## Crystals of space group P6_3/mmc that contain arsenic: lattice parameter a and maximum atomic spin moment

The calculations cover 6 crystals of space group P6_3/mmc that contain arsenic. They were run with PBEsol in VASP. The table collects the resulting lattice parameter a and maximum atomic spin moment. The mean atomic mass is not a calculated result. It follows directly from the formula.

| crystal | a (Å) | mean atomic mass (u) | max. spin moment of an atom (μB) |
|---|---|---|---|
| CeNiAs | 4.042 | 91.25 | 0.604 |
| CePdAs | 4.300 | 107.15 | 0.811 |
| FeAs | 4.005 | 65.38 | 1.538 |
| Ba2Mn2As2O | 4.455 | 78.63 | 4.086 |
| EuAgAs | 4.466 | 111.58 | 6.582 |
| GdAs | 4.928 | 116.09 | 6.804 |

Crystals with a larger maximum atomic spin moment mostly have a larger lattice parameter a as well. This is a tendency, not a strict rule. FeAs and CeNiAs do not fit the tendency. FeAs has a larger maximum atomic spin moment (1.538 μB, against 0.604 μB for CeNiAs). Its lattice parameter a is smaller all the same (4.005 Å, against 4.042 Å).